Point defects in crystals that contain magnesium: distance to the site's neighbours and change in volume per atom

Listed here are 14 point defects in crystals that contain magnesium with their distance to the site's neighbours and change in volume per atom, calculated with r2SCAN in GPAW 26.7.0.

| crystal | crystal structure | defect | mean distance to neighbours (Å) | change in volume (%) |
|---|---|---|---|---|
| MgZn2Se3 | P3m1 | Al-doped, cell of 24 atoms | 2.4588 | 2.109 |
| MgSnN2 | R3m | S-doped, cell of 28 atoms | 2.4176 | 4.296 |
| CaMgFeH6 | F-43m | In-doped, cell of 36 atoms | 1.9032 | 7.862 |
| MgCdS2 | R-3m | In-doped, cell of 28 atoms | 2.7206 | 0.655 |
| MgHgSe2 | P6_3mc | Te-doped, cell of 32 atoms | 2.7584 | 1.471 |
| MgGa3 | P6_3/mmc | Al-doped, cell of 24 atoms | 2.9133 | -0.330 |
| MgO | rock salt | 12.5% F | 2.2127 | 6.358 |
| MgHg2Te2Se | P3m1 | 25% Ag | 2.6891 | -2.673 |
| MgHgTeSe | P3m1 | 25% Al | 2.6057 | 0.683 |
| Mg2Si | antifluorite | N-doped, cell of 24 atoms | 2.7664 | -2.203 |
| MgCd2Te2Se | P3m1 | Bi-doped, cell of 24 atoms | 2.8395 | 0.317 |
| MgSn2Se2S | P-3m1 | Cl-doped, cell of 24 atoms | 3.0149 | 1.494 |
| Mg2CdSe2S | Cmc2_1 | 25% As | 2.6243 | 0.421 |
| MgZn2 | P6_3/mmc | 25% Li | 3.0207 | -1.431 |

There is a tendency for the change in volume per atom to decrease as the distance to the site's neighbours increases. For Cl-doped MgSn2Se2S and MgHg2Te2Se with 25% Ag the order is not as expected. Cl-doped MgSn2Se2S has a larger distance to the site's neighbours (3.0149 Å against 2.6891 Å) and a larger change in volume per atom (1.494 % against -2.673 %). At 7.862 %, the change in volume per atom of In-doped CaMgFeH6 is the largest in the set. The change in volume per atom of MgHg2Te2Se with 25% Ag is the smallest, at -2.673 %.